Calculations with HSE06@PBE in GPAW 26.7.0 were carried out for 7 films that contain gallium, and the resulting minimum direct gap, electron affinity and ionisation energy are collected in the table. The structures used were not relaxed with the present method but had been relaxed earlier with r2SCAN.

| crystal | crystal structure | film | minimum direct gap (eV) | electron affinity (eV) | ionisation energy (eV) |
|---|---|---|---|---|---|
| AlGa4As5(010) | Cm | 8.1 Å | 1.97 | 3.73 | 5.448 |
| Al2GaAs3(010) | Imm2 | 12.2 Å | 2.27 | 3.86 | 5.545 |
| AlGa2As3(11-20) | P3m1 | 4.0 Å | 2.54 | 3.37 | 5.773 |
| Ga2InP3(10-10) | P6_3mc | 3.4 Å | 2.77 | 3.04 | 5.806 |
| Al4GaP5(100) | Imm2 | 7.8 Å | 2.21 | 3.98 | 6.154 |
| AlGa4P5(100) | Imm2 | 3.9 Å | 2.75 | 3.44 | 6.184 |
| AgGaS2(110) | I-42d | 4.1 Å | 3.84 | 3.48 | 7.124 |

Minimum direct gap and ionisation energy follow each other loosely: the crystals with a larger minimum direct gap are mostly those with a higher ionisation energy. An exception is found for AlGa2As3(11-20) and Al4GaP5(100): AlGa2As3(11-20) has the larger minimum direct gap of the two (2.54 eV against 2.21 eV), yet its ionisation energy is lower (5.773 eV against 6.154 eV). In terms of minimum direct gap, AgGaS2(110) comes out on top with 3.84 eV, and AlGa4As5(010) at the bottom with 1.97 eV.